This table covers 9 point defects in crystals that contain selenium. For each crystal it gives the maximum gap near the Fermi level, outward shift of the neighbours and maximum shift of a host atom. The values come from calculations with PBE+D3(BJ) in GPAW 26.7.0.

```
crystal	crystal structure	defect	max. gap near the Fermi level (eV)	mean outward shift of neighbours (Å)	max. shift of a host atom (Å)
Al2SeS	R3m	S-on-Se antisite, cell of 28 atoms	1.28	-0.045	0.05
Sn3SeS5	P3m1	Se-on-Sn antisite (site 2 of 3), cell of 36 atoms	0.80	-0.022	0.02
Al4Se3S	P3m1	S vacancy, cell of 31 atoms	0.70	-0.178	0.18
MoSeS	P-6m2	Se-on-S antisite, cell of 24 atoms	0.68	0.026	0.03
Ga3In5Se5S3	Cm	Se vacancy (site 4 of 5), cell of 31 atoms	0.68	0.168	0.82
Ga3InSe2S2	P3m1	S-on-In antisite, cell of 32 atoms	0.60	0.145	0.99
Ga3InSe3S	P3m1	Ga vacancy (site 1 of 3), cell of 31 atoms	0.55	-0.588	1.11
Mo4Te2Se3S3	Pm	Te-on-Se antisite (site 3 of 3), cell of 24 atoms	0.50	0.041	0.06
Ga2TeSe	P-3m1	Se-on-Ga antisite (next to 1 Ga and 3 Te), cell of 32 atoms	0.29	0.257	1.34
```

- The maximum gap near the Fermi level ranges from 0.29 eV for the Se-on-Ga antisite in Ga2TeSe to 1.28 eV for the S-on-Se antisite in Al2SeS.
- As a rule, a larger maximum gap near the Fermi level goes with a smaller maximum shift of a host atom in this table.
- Not every pair follows the trend. For the Se vacancy in Ga3In5Se5S3, the maximum gap near the Fermi level is 0.68 eV and the maximum shift of a host atom is 0.82 Å. For the Te-on-Se antisite in Mo4Te2Se3S3, they are 0.50 eV and 0.06 Å. So the Se vacancy in Ga3In5Se5S3 has the larger maximum gap near the Fermi level but the larger maximum shift of a host atom.
- Take the 4 crystals that contain gallium. Their maximum gaps near the Fermi level average 0.53 eV. The remaining crystals average 0.79 eV.